The table lists the mean nearest-neighbour distance, density, maximum zone-centre phonon frequency without LO shift and minimum optical phonon frequency of 10 crystals that contain gallium, calculated with CHGNet 0.3.0 in the chgnet package.

```
crystal	mean nearest-neighbour distance (Å)	density (g/cm³)	max. phonon at Γ, no LO shift (cm⁻¹)	min. optical phonon at Γ (cm⁻¹)
Ga3Pt2 (P-3m1)	2.58	11.6	158.11	-46
LaGa2 (P6/mmm)	2.80	6.5	82.85	31
GaInN2 (R3m)	2.01	6.4	563.61	85
Ga2InN3 (I-4m2)	2.01	6.3	558.41	101
InGaZnO4 (R3m)	2.01	6.1	568.69	80
GaAgSe2 (I-42d)	2.52	5.4	166.25	-27
Ga3As2P (I-4m2)	2.43	4.8	226.27	29
Ga2AsP (P3m1)	2.41	4.6	259.34	58
Ga2S3 (R-3c)	2.31	4.1	297.01	-88
GaAl3N4 (P-43m)	1.91	3.9	645.61	220
```

The minimum optical phonon frequency ranges from -88 cm⁻¹ for Ga2S3 to 220 cm⁻¹ for GaAl3N4. As a rule, the mean nearest-neighbour distance is smaller where the minimum optical phonon frequency is higher, with some exceptions. LaGa2 has a higher minimum optical phonon frequency than Ga2S3 (31 cm⁻¹ against -88 cm⁻¹). Its mean nearest-neighbour distance, at 2.80 Å, is nevertheless larger than the 2.31 Å of Ga2S3. Imaginary phonon frequencies are listed here as negative numbers. Where one occurs, the structure is not stable in the form considered.